Band gap and electron affinity of films that contain aluminium

Using LDA as implemented in SIESTA, the band gap and electron affinity of 11 films that contain aluminium were calculated. The results are shown below. Structural relaxation had been done earlier, with r2SCAN.

```
crystal             crystal structure    film  band gap (eV)  electron affinity (eV)
ScAlN2(010)                    Pna2_1  10.3 Å           2.70                    2.01
YAlO3(11-20)                     R-3c  10.5 Å           4.09                    2.67
Al2O3(11-20)                      R3m   6.0 Å           4.05                    3.02
Li3AlGa2Se3S3(010)                 Cm   5.5 Å           1.46                    3.58
Al5SbAs3P(11-20)                  R3m   4.0 Å           1.95                    3.70
Al3Ga2As5(11-20)                  R3m   4.0 Å           1.85                    3.72
AlGaSbAs(11-20)                  P3m1   8.4 Å           1.10                    4.03
AlGa2SbAs2(11-20)                P3m1   8.2 Å           0.92                    4.09
Al2Ga3Sb4As(100)                 Imm2   4.3 Å           0.85                    4.17
Al4GeO8(001)                     C2/m  22.7 Å           2.05                    4.87
GaAlAs2(11-20)                    R3m   6.0 Å           0.34                    4.99
```

Among these crystals, YAlO3(11-20) has the largest band gap, at 4.09 eV, and GaAlAs2(11-20) the smallest, at 0.34 eV. Where the electron affinity is larger, the band gap is mostly smaller.

Not every pair follows the pattern. For Al4GeO8(001) and Li3AlGa2Se3S3(010), the electron affinities are 4.87 eV and 3.58 eV, so Al4GeO8(001) has the larger electron affinity, yet the band gaps are 2.05 eV and 1.46 eV, and the band gap of Al4GeO8(001) is the larger one. Averaged over the 3 crystals that contain oxygen, the band gap is 3.40 eV, compared with 1.40 eV for the rest.